Exercise: gap between filled and empty levels, outward shift of the neighbours and maximum shift of a host atom for a set of point defects in crystals that contain gallium

For this exercise, the gap between filled and empty levels, outward shift of the neighbours and maximum shift of a host atom of 12 point defects in crystals that contain gallium were calculated with r2SCAN, using the unnamed code, and collected in the table below.

```
crystal     crystal structure                                             defect  gap between filled and empty levels (eV)  mean outward shift of neighbours (Å)  max. shift of a host atom (Å)
Ga2BP3                     Cc   B-on-Ga antisite (site 1 of 2), cell of 36 atoms                                       1.3                                  −0.2                          0.253
AlGaCu2S4                 I-4                Al-on-Ga antisite, cell of 32 atoms                                       1.8                                   0.0                          0.026
GaBO3                    R-3c                        B vacancy, cell of 39 atoms                                       0.3                                   0.0                          0.041
Ga4In2SeS5                  –  Ga vacancy (site 3 of 4), sheet, cell of 35 atoms                                       0.0                                  −0.7                          1.167
Sc2AlGaO6                  R3         Sc vacancy (site 2 of 2), cell of 39 atoms                                       0.2                                   0.1                          0.202
Ga2In2Te5S                 Cm         Ga vacancy (site 2 of 2), cell of 29 atoms                                       0.0                                   0.0                          0.979
Ga2InP3                 I-4m2                       Ga vacancy, cell of 29 atoms                                       0.0                                  −0.1                          0.192
Sc3Al2GaN6                 R3                Ga-on-Sc antisite, cell of 24 atoms                                       3.2                                  −0.1                          0.128
Sc2GaInO6                  R3  In-on-Sc antisite (site 1 of 2), cell of 40 atoms                                       3.8                                   0.0                          0.057
AlGa3Sb2P2                 Cm                       Al vacancy, cell of 31 atoms                                       0.0                                  −0.1                          0.385
YSc2Ga2N5                R-3m                 Y-on-Sc antisite, cell of 30 atoms                                       1.4                                   0.1                          0.097
Ga3AlAs4                P-43m                       Al vacancy, cell of 63 atoms                                       0.0                                  −0.2                          0.194
```

- The 4 crystals that contain scandium had a mean gap between filled and empty levels of 2.1 eV, against 0.4 eV for the rest.
- On the whole, the gap between filled and empty levels was smaller where the maximum shift of a host atom was larger.
- One exception was the B-on-Ga antisite in Ga2BP3. Its maximum shift of a host atom of 0.253 Å was larger than the 0.192 Å of the Ga vacancy in Ga2InP3, but its gap between filled and empty levels of 1.3 eV was larger than the 0.0 eV of the Ga vacancy in Ga2InP3.
- The comparison of the Ga-on-Sc antisite in Sc3Al2GaN6 and the B vacancy in GaBO3 gave a further exception. For the Ga-on-Sc antisite in Sc3Al2GaN6 the maximum shift of a host atom came out larger, at 0.128 Å against 0.041 Å, and the gap between filled and empty levels came out larger, at 3.2 eV against 0.3 eV.